Calculated maximum zone-centre phonon frequency without LO shift, electron–phonon coupling constant and phonon-limited resistivity at 300 K for crystals of the CsCl type

Each row of the table is one of 13 crystals of the CsCl type. The columns hold maximum zone-centre phonon frequency without LO shift, electron–phonon coupling constant and phonon-limited resistivity at 300 K, and these were computed in ABINIT with PBEsol.

```
crystal  max. phonon at Γ, no LO shift (cm⁻¹)  electron–phonon coupling λ  resistivity from phonons at 300 K (μΩ cm)
ReW                                        90                       1.479                                         22
ScAg                                      168                       0.380                                         21
WMo                                       188                       0.362                                          6
ZrRu                                      192                       0.173                                          6
ScRu                                      217                       0.446                                          8
GaRu                                      223                       0.534                                         11
TaMo                                      229                       0.251                                          4
TiRu                                      231                       0.138                                          5
RuSi                                      240                       0.148                                          4
AlRh                                      288                       0.113                                          4
VMo                                       299                       0.302                                          5
AlNi                                      304                       0.254                                          5
AlCo                                      341                       0.065                                          4
```

The largest electron–phonon coupling constant in this set belongs to ReW, and the smallest electron–phonon coupling constant belongs to AlCo. Their values are 1.479 and 0.065. Most crystals with a larger electron–phonon coupling constant also have a higher phonon-limited resistivity at 300 K. This is a tendency, not a strict rule. TaMo and TiRu go against this tendency. TaMo has the larger electron–phonon coupling constant of the two (0.251 and 0.138), but its phonon-limited resistivity at 300 K of 4 μΩ cm is lower than that of TiRu, which is 5 μΩ cm.